Crystals of space group P3m1: net spin moment per atom and degree of spin polarisation near the Fermi level

We calculated the net spin moment per atom and degree of spin polarisation near the Fermi level of 7 crystals of space group P3m1 with PBEsol, using GPAW. The results are summarized in the table. The crystal structures had been relaxed with rev-vdW-DF2 before these calculations.

| crystal | net moment per atom (μB) | degree of spin polarisation (%) |
|---|---|---|
| CrSeS | 0.70 | 75.8 |
| PdReSe2S2 | 0.14 | 66.3 |
| ReSnSeS3 | 0.14 | 62.0 |
| FeReSe2S2 | 0.23 | 35.8 |
| CoNiSbI | 0.56 | 29.1 |
| Ti2Si3Sn2C3 | 0.07 | 10.5 |
| ReWTeSe3 | 0.05 | 10.2 |

- Crystals with a higher degree of spin polarisation near the Fermi level tend to have a larger net spin moment per atom as well.
- The trend does not hold for PdReSe2S2 and CoNiSbI. Although PdReSe2S2 has a higher degree of spin polarisation near the Fermi level (66.3 % versus 29.1 %), its net spin moment per atom is smaller, at 0.14 μB compared with 0.56 μB.
- Of the crystals listed, 4 contain rhenium. Their mean net spin moment per atom is 0.14 μB, compared with 0.44 μB for the others.